## The density, effective electron mass, effective hole mass and mean nearest-neighbour distance of crystals that contain caesium, calculated

Listed below are 7 crystals that contain caesium with their density, effective electron mass, effective hole mass and mean nearest-neighbour distance. All values were calculated with revPBE+D3(BJ), using SIESTA.

```
crystal,structure,density (g/cm³),electron mass (mₑ),hole mass (mₑ),mean nearest-neighbour distance (Å)
CsKAgSbCl6,F-43m,3.32,0.36,0.408,2.89
Cs2SnPbIBr5,Pmmm,4.47,0.16,0.093,3.16
Cs2O,R-3m,4.60,0.36,2.463,2.86
Cs2SnPbI4Br2,Pmmm,4.60,0.11,0.066,3.28
Cs2SnPbI5Br,Pmmm,4.64,0.12,0.072,3.30
Cs2SnPbI6,P4/mmm,4.69,0.11,0.059,3.35
Cs2GePbI6,P4/m,4.81,0.17,0.154,3.21
```

The smallest effective hole mass is that of Cs2SnPbI6, 0.059 mₑ. The largest is that of Cs2O, 2.463 mₑ. Crystals with a larger effective hole mass mostly have a larger effective electron mass as well. Among the crystals, the 4 that contain tin average 0.072 mₑ in effective hole mass. The others average 1.008 mₑ.